Below are density and volume per atom of 9 crystals of space group Pm-3m. They come from PBEsol calculations run in the unnamed plane-wave code. The mean atomic mass column is derived from the formula alone.

```
crystal  density (g/cm³)  mean atomic mass (u)  volume per atom (Å³)
Re                  18.6                186.21                  16.6
Hg                  13.0                200.59                  25.6
Hf                  12.6                178.49                  23.5
Co                   8.1                 58.93                  12.1
Ca3PbO               5.2                 68.69                  22.1
LaB6                 4.8                 29.11                  10.1
Ti                   4.6                 47.87                  17.5
Ca3SbN               3.8                 51.20                  22.2
C                    3.7                 12.01                   5.5
```

Sorting by the mean atomic mass roughly sorts the crystals by the density as well, in the same direction. Ca3SbN and LaB6 go against the tendency. The mean atomic mass is higher for Ca3SbN, at 51.20 u against 29.11 u. Its density is still lower, at 3.8 g/cm³ against 4.8 g/cm³.

Despite its heavier atoms, Ca3SbN has the lower density. Its volume per atom is 22.2 Å³, while that of LaB6 is 10.1 Å³. The extra volume outweighs the extra mass. For the density, C marks the low end of the table and Re the high end.